For 11 crystals of four elements we calculated the Poisson's ratio, formation energy, transverse speed of sound and longitudinal speed of sound with MACE-MPA-0, using MACE, and the results are collected in the table below.

| crystal | structure | Poisson's ratio | formation energy (eV/atom) | transverse speed of sound (km/s) | longitudinal speed of sound (km/s) |
|---|---|---|---|---|---|
| Be2Cd4Se3S3 | P3m1 | 0.358 | −0.5894 | 1.9 | 4.096 |
| MnCoOsSi | F-43m | 0.304 | −0.3221 | 3.0 | 5.572 |
| Zr2AuIrSn2 | R3m | 0.313 | −0.6648 | 2.2 | 4.207 |
| NiPd3Si2Ge2 | Pm | 0.320 | −0.4502 | 2.6 | 4.969 |
| Li2ZnSi2O6 | P2 | 0.316 | −2.5240 | 3.8 | 7.323 |
| MgAl4CdS8 | F-43m | 0.325 | −1.0690 | 3.3 | 6.456 |
| NdMn6SiGe5 | P-6m2 | 0.211 | −0.3362 | 3.2 | 5.362 |
| LaYAu2O4 | P-6m2 | 0.378 | −2.3303 | 1.9 | 4.274 |
| Ti3Co3SiGe2 | P-62m | 0.327 | −0.6755 | 3.2 | 6.401 |
| Lu2CoRu5B4 | Cmmm | 0.310 | −0.4922 | 2.9 | 5.611 |
| Zr3Nb2Cr3N8 | Pm | 0.315 | −1.0063 | 3.6 | 7.013 |

As a rule, though not in every case, the crystals with a higher longitudinal speed of sound are also those with a higher transverse speed of sound. Lu2CoRu5B4 and NdMn6SiGe5 run against this tendency. Although the longitudinal speed of sound of Lu2CoRu5B4 is higher, 5.611 km/s as against 5.362 km/s, its transverse speed of sound (2.9 km/s) is lower than that of NdMn6SiGe5 (3.2 km/s). Some of these crystals exist only on paper, and calculations like these do not show which of them can be made.